Values of maximum shift of a host atom and defect formation energy for 14 oxygen interstitials follow. They were calculated with MACE-MPA-0 in MACE 0.3.16.

| crystal | crystal structure | defect | max. shift of a host atom (Å) | defect formation energy (eV) |
|---|---|---|---|---|
| CaF2 | fluorite | O interstitial, cell of 25 atoms | 1.69 | 2.98 |
| NaNbO3 | R-3 | O interstitial, cell of 41 atoms | 0.91 | 0.96 |
| BaIr2O6 | P-31m | O interstitial, cell of 28 atoms | 0.84 | 0.28 |
| MgZn3O4 | P3m1 | O interstitial, cell of 33 atoms | 0.80 | 1.36 |
| LaRu3C2 | P6/mmm | O interstitial, cell of 37 atoms | 0.66 | 0.18 |
| HfTiSi4 | F222 | O interstitial, cell of 37 atoms | 0.52 | -1.59 |
| Al3As2P | P3m1 | O interstitial, cell of 37 atoms | 0.47 | -2.18 |
| Ga3As2P | P3m1 | O interstitial, −0.75% biaxial strain in the (0001) plane, cell of 25 atoms | 0.44 | -1.55 |
| Si | P6_3/mmc | O interstitial, cell of 37 atoms | 0.43 | -2.61 |
| NaBi | P4/mmm | O interstitial, cell of 33 atoms | 0.37 | -2.28 |
| BaPd2 | cubic Laves | O interstitial, cell of 25 atoms | 0.35 | -1.40 |
| AuPd | R-3m | O interstitial, cell of 33 atoms | 0.29 | 0.93 |
| TiB2 | P6/mmm | O interstitial, cell of 25 atoms | 0.15 | 1.78 |
| Ir2P | antifluorite | O interstitial, cell of 25 atoms | 0.07 | 2.45 |

Across the table, maximum shift of a host atom and defect formation energy vary without a clear relation. For the 3 crystals that contain oxygen, the maximum shift of a host atom averages 0.85 Å. The remaining crystals average 0.49 Å. Each defect is neutral, and its energy assumes exchange of atoms with the pure elements.